Here we summarize r2SCAN+D3(BJ) calculations in the unnamed plane-wave code of the substitution energy, change in volume per atom and distance to the site's neighbours for 7 point defects in crystals that contain tungsten.

| crystal | crystal structure | defect | substitution energy (eV) | change in volume (%) | mean distance to neighbours (Å) |
|---|---|---|---|---|---|
| WS2 | P6_3/mmc | Ba-doped, cell of 24 atoms | 6.64 | 7.687 | 2.73 |
| NbWSe4 | P-6m2 | Bi-doped, cell of 24 atoms | 3.98 | 5.591 | 2.77 |
| NbW2Se2S4 | Cm | I-doped, cell of 27 atoms | 1.16 | 3.965 | 2.71 |
| WSe2 | P6_3/mmc | Al-doped, cell of 24 atoms | 2.60 | 1.474 | 2.53 |
| WSeS | P-6m2 | As-doped, cell of 24 atoms | 1.72 | −0.162 | 2.53 |
| W3MoS8 | P-6m2 | P-doped, cell of 36 atoms | 1.97 | −0.348 | 2.41 |
| WMo2SnTe8 | Pm | P-doped, cell of 24 atoms | 0.38 | −1.414 | 2.44 |

There is a tendency for the distance to the site's neighbours and the change in volume per atom to rise together, so a larger distance to the site's neighbours usually comes with a larger change in volume per atom. Compare Bi-doped NbWSe4 and Ba-doped WS2. The distance to the site's neighbours is larger for Bi-doped NbWSe4 (2.77 Å against 2.73 Å), but the change in volume per atom of Bi-doped NbWSe4 is smaller (5.591 % against 7.687 %), contrary to the trend. Of all the crystals listed, Bi-doped NbWSe4 has the largest distance to the site's neighbours (2.77 Å) and P-doped W3MoS8 the smallest (2.41 Å).

Defects are taken as neutral, and atoms removed or added are exchanged with the pure elements.